### Density and volume per atom for crystals with the rock-salt structure

The table lists the density and volume per atom of 12 crystals with the rock-salt structure, calculated with RPBE in the unnamed code. The mean atomic mass follows directly from the formula and was not calculated.

| crystal | mean atomic mass (u) | density (g/cm³) | volume per atom (Å³) |
|---|---|---|---|
| LiCl | 21.20 | 1.94 | 18.2 |
| InTe | 121.21 | 6.20 | 32.4 |
| BaO | 76.66 | 5.68 | 22.4 |
| NbC | 52.46 | 7.63 | 11.4 |
| GeSe | 75.80 | 5.37 | 23.4 |
| PbS | 119.63 | 7.06 | 28.1 |
| CoO | 37.47 | 6.27 | 9.9 |
| PbTe | 167.40 | 7.54 | 36.9 |
| CaO | 28.04 | 3.19 | 14.6 |
| CdO | 64.20 | 7.60 | 14.0 |
| TiH | 24.44 | 4.30 | 9.4 |
| PbSe | 143.09 | 7.61 | 31.2 |

- The volume per atom is largest for PbTe (36.9 Å³) and smallest for TiH (9.4 Å³).
- The mean atomic mass tends to be higher where the volume per atom is larger.
- Counterexample: LiCl and NbC. Volume per atom: 18.2 Å³ and 11.4 Å³. Mean atomic mass: 21.20 u and 52.46 u. So LiCl has the larger volume per atom and yet the lower mean atomic mass.
- Average volume per atom of the 3 crystals that contain lead: 32.1 Å³. Of the others: 17.3 Å³.